## Results for point defects in crystals that contain oxygen: maximum atomic spin moment and gap between filled and empty levels

Below are the maximum atomic spin moment and gap between filled and empty levels of 19 point defects in crystals that contain oxygen, all calculated with r2SCAN in GPAW.

```
crystal    crystal structure                                      defect  max. spin moment of an atom (μB)  gap between filled and empty levels (eV)
CsClO3                P2_1/m                                      25% Se                             0.157                                     1.281
WSnO4                  P2_13                  In-doped, cell of 24 atoms                             0.304                                     1.002
HfSnO4                 P-4m2                   V-doped, cell of 24 atoms                             0.949                                     0.874
Mg2V2O7                  P-1                                    7.14% As                             0.878                                     0.590
MgZnO2                    Cm                                    11.1% Cu                             0.679                                     0.576
Ca3WO6                P2_1/c                                    8.33% Cl                             0.647                                     0.443
ScBiO3                   R3c                  Pb-doped, cell of 30 atoms                             0.207                                     0.379
NiP2O6                  C2/c  Ni vacancy (site 2 of 2), cell of 35 atoms                             1.966                                     0.190
GeSn3O8                 Immm  Sn vacancy (site 2 of 2), cell of 23 atoms                             0.505                                     0.083
MgSiO3                   R3c                Mg vacancy, cell of 39 atoms                             0.199                                     0.040
KAgO2                   Cmcm                                      25% Sr                             0.212                                     0.015
GeO2                    Pbcn                                      25% Ag                             0.369                                     0.000
SiO2                P4_12_12                                      25% Au                             0.206                                     0.000
ZrTiPb2O6               I4mm                                     16.7% F                             0.703                                     0.000
MgTiO3                   R-3                                      25% Nb                             0.372                                     0.000
MgSiAs2O8               Amm2  As vacancy (site 1 of 2), cell of 23 atoms                             0.632                                     0.000
MgCr2O4               spinel         Mg-on-Cr antisite, cell of 28 atoms                             2.737                                     0.000
Mg3ZnO4                 Cmmm                Zn vacancy, cell of 31 atoms                             0.149                                     0.000
KTaO3       cubic perovskite                Ta vacancy, cell of 34 atoms                             0.414                                     0.000
```

The maximum atomic spin moment and the gap between filled and empty levels don't seem to be related in any clear way here. The Mg-on-Cr antisite in MgCr2O4 has the largest maximum atomic spin moment in the table, at 2.737 μB, and the Zn vacancy in Mg3ZnO4 the smallest, at 0.149 μB.